The table lists the elastic constant C13, elastic constant C12 and volume per atom of 9 crystals that contain fluorine, calculated with PET-OMat-S+D3(BJ) in UPET 0.3.1.

```
crystal,C13 (GPa),C12 (GPa),volume per atom (Å³)
GaF3 (R-3c),39,-14.2,11.927
InF3 (R-3c),25,-2.4,15.032
NbF5 (I4/m),3,7.3,14.889
TaF5 (I4/m),4,7.3,14.669
AsF5 (I4/m),5,8.1,13.666
BiF5 (I4/m),3,9.2,15.671
PF5 (I4/m),4,12.4,12.430
Li2TiF6 (P4_2/mnm),30,49.5,10.711
Li2MnF6 (P4_2/mnm),29,52.0,10.400
```

Of all entries, BiF5 reaches the largest volume per atom with 15.671 Å³, while Li2MnF6 stays at 10.400 Å³, the smallest value listed. There is a general tendency for the elastic constant C13 to be lower in crystals where the volume per atom is larger. InF3 goes against this tendency. Its volume per atom is larger than that of PF5 (15.032 Å³ against 12.430 Å³), yet its elastic constant C13 is higher (25 GPa against 4 GPa). The volume per atom hardly separates InF3 (15.032 Å³) from NbF5 (14.889 Å³). The elastic constant C13 does, at 25 GPa against 3 GPa.